Each row holds one of 17 crystals that contain yttrium. The columns give the elastic constant C33, Poisson's ratio and elastic constant C11, calculated with PET-OMat-S in UPET.

```
crystal	structure	C33 (GPa)	Poisson's ratio	C11 (GPa)
CaYFe2O5	P4/mmm	140.21	0.3301	218.53
YB2	P6/mmm	315.44	0.1296	333.20
YCoPb5	P4/mmm	67.95	0.4253	60.23
CsYSn2O6	P4/mmm	278.65	0.2530	241.61
YSc2Ga2N5	R3m	363.95	0.3461	337.58
YScInN3	P3m1	306.15	0.2617	316.05
GdYPt2Sb2	R3m	161.51	0.2932	160.44
YAlPt	P-62m	137.78	0.3537	141.48
Y4Se3	R-3m	98.30	0.2916	106.35
LaYCo6Sn4	P6/mmm	262.52	0.2536	191.33
Y2Pt2SiTe	R3m	132.97	0.3378	128.17
Y2CoAg	P4/mmm	98.17	0.3058	122.77
YSc2In2N5	I4mm	257.28	0.2378	320.36
LaYRh6Sn4	P6/mmm	276.27	0.2862	186.70
Y4MgScRu2	R-3m	85.85	0.4215	83.57
Y2Sc4AlN7	R3m	390.54	0.2261	351.87
Y2MgS4	P-6m2	116.63	0.4207	58.52
```

Among these crystals, the Poisson's ratio is highest for YCoPb5 (0.4253). It is lowest for YB2 (0.1296). A higher Poisson's ratio tends to go with a lower elastic constant C11. The rule does not hold for every pair. YSc2Ga2N5 and LaYCo6Sn4 form an exception. The Poisson's ratio of YSc2Ga2N5 is 0.3461, against 0.2536 for LaYCo6Sn4. The elastic constant C11 of YSc2Ga2N5 is 337.58 GPa, which is higher than the 191.33 GPa of LaYCo6Sn4. Another exception is the pair of CaYFe2O5 and Y4Se3. CaYFe2O5 has the higher Poisson's ratio, with 0.3301 against 0.2916. Yet the elastic constant C11 of CaYFe2O5 is higher, with 218.53 GPa against 106.35 GPa. Calculations of this kind do not show whether all of these crystals can be made. Some of them exist only on paper.